This memo covers 12 films that contain vanadium. Their work function and maximum atomic spin moment were calculated with VASP 6.6.1 using PBEsol, and the results are tabulated below.

```json
[
  {"crystal": "NbVO4(110)", "crystal structure": "I4_1md", "film": "9.4 Å", "work function (eV)": 5.300, "max. spin moment of an atom (μB)": 1.77},
  {"crystal": "VAu4(110)", "crystal structure": "I4/m", "film": "9.1 Å", "work function (eV)": 4.988, "max. spin moment of an atom (μB)": 1.93},
  {"crystal": "VNiSi(110)", "crystal structure": "half-Heusler", "film": "9.6 Å", "work function (eV)": 4.768, "max. spin moment of an atom (μB)": 0.00},
  {"crystal": "TiVO4(100)", "crystal structure": "Pmn2_1", "film": "5.6 Å", "work function (eV)": 4.750, "max. spin moment of an atom (μB)": 0.87},
  {"crystal": "V2MnCo(110)", "crystal structure": "P4/mmm", "film": "4.0 Å", "work function (eV)": 4.693, "max. spin moment of an atom (μB)": 0.00},
  {"crystal": "VO2(001)", "crystal structure": "Pnma", "film": "16.8 Å", "work function (eV)": 4.547, "max. spin moment of an atom (μB)": 1.12},
  {"crystal": "VRh2Sn(100)", "crystal structure": "I4/mmm", "film": "6.0 Å", "work function (eV)": 4.462, "max. spin moment of an atom (μB)": 1.97},
  {"crystal": "HfVO4(001)", "crystal structure": "P2_1/c", "film": "15.3 Å", "work function (eV)": 4.265, "max. spin moment of an atom (μB)": 1.32},
  {"crystal": "VNi2Si3(111)", "crystal structure": "–", "film": "12 Å, V at the surface", "work function (eV)": 3.953, "max. spin moment of an atom (μB)": 1.32},
  {"crystal": "TiVSi2(010)", "crystal structure": "Cmmm", "film": "6.3 Å", "work function (eV)": 3.910, "max. spin moment of an atom (μB)": 0.67},
  {"crystal": "V2O3(0001)", "crystal structure": "R-3c", "film": "9.5 Å", "work function (eV)": 3.294, "max. spin moment of an atom (μB)": 1.72},
  {"crystal": "BaSrVO4(001)", "crystal structure": "–", "film": "13 Å, Ba at the surface", "work function (eV)": 1.137, "max. spin moment of an atom (μB)": 0.71}
]
```

No clear trend links work function with maximum atomic spin moment across these crystals. Although the work function of VO2(001) (4.547 eV) is close to that of VRh2Sn(100) (4.462 eV), their maximum atomic spin moments differ markedly: 1.12 μB against 1.97 μB.